Computed distance to the site's neighbours and change in volume per atom for point defects in crystals that contain silicon

The table below collects the distance to the site's neighbours and change in volume per atom for 10 point defects in crystals that contain silicon, computed with PET-OMat-S in UPET 0.3.1.

```
crystal   crystal structure                                                                 defect  mean distance to neighbours (Å)  change in volume (%)
CoNiSi2                Pmmm    Al-doped, −3.6% biaxial strain in the (100) plane, cell of 32 atoms                            2.681                 3.992
TiSi2                  Fddd                          25% Sn, −3% biaxial strain in the (010) plane                            2.750                10.173
Mg2Si          antifluorite                                              N-doped, cell of 24 atoms                            2.747                −2.952
MoSiC2                 P3m1                                              N-doped, cell of 32 atoms                            1.989                −0.257
HfSiC2                  R3m  In-doped, +2.25% biaxial strain in the (0001) plane, cell of 28 atoms                            2.342                 0.895
Co3NiSi8               Pmmm                                             Ga-doped, cell of 24 atoms                            2.411                 1.532
Si5Ge6Sn                 Pm                                              P-doped, cell of 24 atoms                            2.414                −0.979
Si                 P6_3/mmc                                                                 25% Ga                            2.459                 4.895
SiSn2Pb                Pmm2                                                               6.25% In                            2.871                −0.189
W4Si7Ge                Amm2                                             Ga-doped, cell of 24 atoms                            2.674                 0.759
```

If we look down the distance to the site's neighbours column, SiSn2Pb with 6.25% In has the largest distance to the site's neighbours, 2.871 Å, while N-doped MoSiC2 has the smallest distance to the site's neighbours, 1.989 Å. There is no obvious connection in this table between the change in volume per atom of a crystal and its distance to the site's neighbours.